This table gives 8 films with (001) faces that contain boron and their mean nearest-neighbour distance and surface energy. All values come from PET-OMat-S calculations run in UPET.

| crystal | crystal structure | film | mean nearest-neighbour distance (Å) | surface energy (J/m²) |
|---|---|---|---|---|
| TaB(001) | rock salt | 4.6 Å | 2.28 | 2.196 |
| Ta2B(001) | Pbcn | 8.4 Å | 2.23 | 2.969 |
| MnB(001) | Pnma | 6.1 Å | 1.93 | 3.162 |
| CoNiB2(001) | P2_1/m | 10.7 Å | 1.93 | 2.095 |
| V2B3(001) | Cmcm | 7.5 Å | 1.92 | 3.645 |
| CoB(001) | Pnma | 7.8 Å | 1.91 | 2.865 |
| YB12(001) | Fm-3m | 3.7 Å | 1.74 | 3.155 |
| ScBN2(001) | C2/m | 14.6 Å | 1.66 | 0.460 |

Among these crystals, the mean nearest-neighbour distance is largest for TaB(001) and smallest for ScBN2(001). The values are 2.28 Å and 1.66 Å. Knowing the surface energy of a crystal in this table says little about its mean nearest-neighbour distance.